**Point defects in crystals that contain indium compared by defect formation energy, outward shift of the neighbours and maximum shift of a host atom**

Here we look at 11 point defects in crystals that contain indium. For each one, the defect formation energy, outward shift of the neighbours and maximum shift of a host atom were computed with PBEsol, using the unnamed code, and the results are collected in the table.

```
crystal,crystal structure,defect,defect formation energy (eV),mean outward shift of neighbours (Å),max. shift of a host atom (Å)
Ga2InAsP2,Imm2,"P vacancy, cell of 29 atoms",3.00,-0.175,1.0
In3AsP2,P3m1,"As-on-In antisite (next to 3 As and 1 P), cell of 24 atoms",1.60,-0.022,0.0
Zr3InN2,P6_3/mmc,"Zr-on-In antisite, cell of 36 atoms",0.81,-0.002,0.0
In3Te4,Fd-3m,"Te-on-In antisite (6-fold site), cell of 28 atoms",1.88,0.064,0.1
In7SbAs6,I-4m2,"In vacancy (site 4 of 4), cell of 27 atoms",2.29,-0.602,0.8
AlIn5As6,Cm,"As vacancy (site 3 of 6), cell of 35 atoms",2.93,-0.125,0.9
GaInAs2,P-4m2,"In vacancy (site 2 of 2), cell of 23 atoms",3.18,-0.389,0.5
AlGa3In2P6,P3m1,"Ga vacancy (site 2 of 3), cell of 35 atoms",4.43,-0.082,0.2
LuInPd,P-62m,"Pd-on-Lu antisite, cell of 27 atoms",1.54,-0.082,0.4
In6SbP5,Cm,"P-on-In antisite (site 5 of 6), cell of 36 atoms",2.31,-0.122,0.2
Ca2In8Ag,P4/mmm,"In vacancy (site 2 of 3), cell of 32 atoms",0.96,-0.060,0.2
```

There is a tendency here, though not a strict law. A larger maximum shift of a host atom generally goes with a smaller outward shift of the neighbours. The P vacancy in Ga2InAsP2 and the In vacancy in In7SbAs6 run against this tendency. The P vacancy in Ga2InAsP2 has the larger maximum shift of a host atom of the two (1.0 Å and 0.8 Å), while its outward shift of the neighbours is larger (-0.175 Å and -0.602 Å). Group the crystals by whether they contain arsenic. The 5 that do have a mean maximum shift of a host atom of 0.6 Å, the others one of 0.2 Å.

Each defect is neutral, and its energy is for atoms exchanged with the pure elements.